# Calculated Debye temperature, maximum zone-centre phonon frequency without LO shift, density and elastic constant C11 for crystals of three elements

Below are 9 crystals of three elements. For each, Debye temperature, maximum zone-centre phonon frequency without LO shift, density and elastic constant C11 were computed with PBEsol in the unnamed code.

<table>
<tr><th>crystal</th><th>structure</th><th>elastic Debye temperature (K)</th><th>max. phonon at Γ, no LO shift (cm⁻¹)</th><th>density (g/cm³)</th><th>C11 (GPa)</th></tr>
<tr><td>TaNiSi4</td><td>R-3m</td><td>451.59</td><td>413.96</td><td>6.658</td><td>227</td></tr>
<tr><td>GaInSe3</td><td>R32</td><td>204.16</td><td>214.17</td><td>6.000</td><td>106</td></tr>
<tr><td>V4SiC3</td><td>P6_3/mmc</td><td>823.94</td><td>725.31</td><td>5.617</td><td>452</td></tr>
<tr><td>BaAl3Cu</td><td>I4mm</td><td>344.13</td><td>278.49</td><td>4.396</td><td>115</td></tr>
<tr><td>LiGaAu</td><td>half-Heusler</td><td>94.04</td><td>332.83</td><td>8.375</td><td>71</td></tr>
<tr><td>Y4TaN5</td><td>I4</td><td>579.51</td><td>520.07</td><td>7.553</td><td>404</td></tr>
<tr><td>ZrSi5N8</td><td>R-3m</td><td>1007.32</td><td>925.87</td><td>4.420</td><td>541</td></tr>
<tr><td>In5Bi2P3</td><td>I-4m2</td><td>199.50</td><td>288.43</td><td>6.025</td><td>86</td></tr>
<tr><td>HfWSi</td><td>I4mm</td><td>323.99</td><td>320.82</td><td>13.172</td><td>305</td></tr>
</table>

ZrSi5N8 has the highest Debye temperature in the table, 1007.32 K. LiGaAu has the lowest Debye temperature, 94.04 K. Debye temperature and elastic constant C11 go together, as a rule. A higher Debye temperature mostly comes with a higher elastic constant C11. Compare TaNiSi4 with HfWSi. The Debye temperature is 451.59 K for TaNiSi4 and 323.99 K for HfWSi. The elastic constant C11 is 227 GPa and 305 GPa. So TaNiSi4 has the higher Debye temperature and yet the lower elastic constant C11. The crystals that contain silicon, 4 of them, have a mean Debye temperature of 651.71 K. For those that do not, it is 284.27 K.